The minimum direct gap and effective electron mass of crystals of four elements

For 9 crystals of four elements, the table gives the minimum direct gap and effective electron mass as calculated with MS2. The calculations were run in VASP 6.6.1. The crystal structures used here were relaxed beforehand with r2SCAN. No calculation is involved in the mean atomic mass, which is obtained from the formula.

```json
[
  {"crystal": "RbNaBeF4 (P6_3)", "minimum direct gap (eV)": 6.823, "mean atomic mass (u)": 27.6, "electron mass (mₑ)": 0.62},
  {"crystal": "YSc2AlO6 (R-3)", "minimum direct gap (eV)": 4.857, "mean atomic mass (u)": 30.2, "electron mass (mₑ)": 1.72},
  {"crystal": "La2YAlO6 (R-3)", "minimum direct gap (eV)": 4.680, "mean atomic mass (u)": 49.0, "electron mass (mₑ)": 2.18},
  {"crystal": "BaSrZr2O6 (P4/mmm)", "minimum direct gap (eV)": 3.869, "mean atomic mass (u)": 50.3, "electron mass (mₑ)": 0.51},
  {"crystal": "NaBeAgF4 (P6_3)", "minimum direct gap (eV)": 2.694, "mean atomic mass (u)": 30.8, "electron mass (mₑ)": 0.62},
  {"crystal": "TaNb2AsO10 (Pm)", "minimum direct gap (eV)": 2.533, "mean atomic mass (u)": 43.0, "electron mass (mₑ)": 0.99},
  {"crystal": "Ca2ScSbO6 (P4/mmm)", "minimum direct gap (eV)": 2.056, "mean atomic mass (u)": 34.3, "electron mass (mₑ)": 0.37},
  {"crystal": "Zn2SiGeP4 (Pc)", "minimum direct gap (eV)": 1.721, "mean atomic mass (u)": 44.4, "electron mass (mₑ)": 0.44},
  {"crystal": "YScInN3 (C2/m)", "minimum direct gap (eV)": 1.322, "mean atomic mass (u)": 48.5, "electron mass (mₑ)": 0.40}
]
```

Of the crystals in the table, La2YAlO6 has the largest effective electron mass, at 2.18 mₑ, and Ca2ScSbO6 has the smallest, at 0.37 mₑ. In this table, a larger effective electron mass mostly goes along with a larger minimum direct gap. This does not hold for La2YAlO6 and RbNaBeF4. Although La2YAlO6 has the larger effective electron mass of the two (2.18 mₑ against 0.62 mₑ), its minimum direct gap is smaller, at 4.680 eV against 6.823 eV. Another case that does not follow the tendency is TaNb2AsO10 compared with BaSrZr2O6. With 0.99 mₑ, TaNb2AsO10 has the larger effective electron mass of the two, against 0.51 mₑ for BaSrZr2O6, but its minimum direct gap of 2.533 eV is smaller than the 3.869 eV found for BaSrZr2O6.